### Crystals that contain boron: density of states near the Fermi level and degree of spin polarisation near the Fermi level

The density of states near the Fermi level and degree of spin polarisation near the Fermi level of 13 crystals that contain boron are given in the table below. None of these values is measured: each was calculated with LDA in CP2K. Prior to the calculations reported here, each structure was relaxed with PBEsol.

| crystal | structure | DOS within 0.2 eV of the Fermi level (states/eV per atom) | degree of spin polarisation (%) |
|---|---|---|---|
| Co2B | I4/mcm | 1.06 | 52.29 |
| AlFe3B | Pm-3m | 0.73 | 72.77 |
| FeB | I4_1/amd | 0.69 | 71.25 |
| FeCoB2 | Amm2 | 0.68 | 37.17 |
| Fe2MoB4 | Immm | 0.54 | 64.80 |
| Mn2AlB2 | Cmmm | 0.54 | 22.10 |
| Fe2CoCuB4 | Imm2 | 0.51 | 42.38 |
| MnB | Cmcm | 0.49 | 7.78 |
| MnCoB2 | Pmn2_1 | 0.47 | 50.75 |
| FeNiB2 | Amm2 | 0.44 | 6.14 |
| AlFe2B2 | Cmmm | 0.42 | 12.96 |
| VMnAl2B2 | Amm2 | 0.40 | 24.81 |
| MnCrB8 | C2/m | 0.19 | 32.19 |

Crystals whose density of states near the Fermi level is higher mostly turn out to have a higher degree of spin polarisation near the Fermi level as well. MnB and MnCrB8 are a case where the tendency fails, since MnB has the higher density of states near the Fermi level (0.49 states/eV per atom compared with 0.19 states/eV per atom) but a degree of spin polarisation near the Fermi level that is lower (7.78 % compared with 32.19 %).

A further exception is found with Mn2AlB2 and MnCoB2. Here Mn2AlB2 has the higher density of states near the Fermi level (0.54 states/eV per atom against 0.47 states/eV per atom), yet its degree of spin polarisation near the Fermi level is lower than that of MnCoB2 (22.10 % against 50.75 %). With nearly equal density of states near the Fermi level, 0.69 states/eV per atom for FeB and 0.68 states/eV per atom for FeCoB2, the two crystals still have a clearly different degree of spin polarisation near the Fermi level, 71.25 % and 37.17 %. The degree of spin polarisation near the Fermi level ranges from 6.14 % for FeNiB2 up to 72.77 % for AlFe3B.